Calculated maximum atomic spin moments of crystals that contain oxygen

Below are maximum atomic spin moments for 7 crystals that contain oxygen, as obtained from calculations with WC in GPAW. All structures were first relaxed with PBEsol and then used as input. Mean atomic mass is given for reference and is fixed by the formula of each crystal.

| crystal | mean atomic mass (u) | max. spin moment of an atom (μB) |
|---|---|---|
| CsRe2O6 (Fd-3m) | 66.8 | 0.69 |
| CeFePO (P4/nmm) | 60.7 | 0.02 |
| Ba2RuSnO6 (Fm-3m) | 59.0 | 1.40 |
| ZrTi2TaO8 (Cmm2) | 41.3 | 0.34 |
| Sr2TiMnO6 (P4/mmm) | 37.4 | 2.54 |
| Mn2SiO4 (spinel) | 28.9 | 4.23 |
| LiFeO2 (I4_1/amd) | 23.7 | 2.54 |

Of all entries, Mn2SiO4 shows the largest maximum atomic spin moment (4.23 μB) and CeFePO the smallest (0.02 μB). Maximum atomic spin moment and mean atomic mass tend to move in opposite directions here. Crystals with a larger maximum atomic spin moment mostly show a lower mean atomic mass. The tendency does not hold for CsRe2O6 compared with CeFePO. With maximum atomic spin moment values of 0.69 μB and 0.02 μB, their mean atomic masses are 66.8 u and 60.7 u, so the mean atomic mass of CsRe2O6 is higher.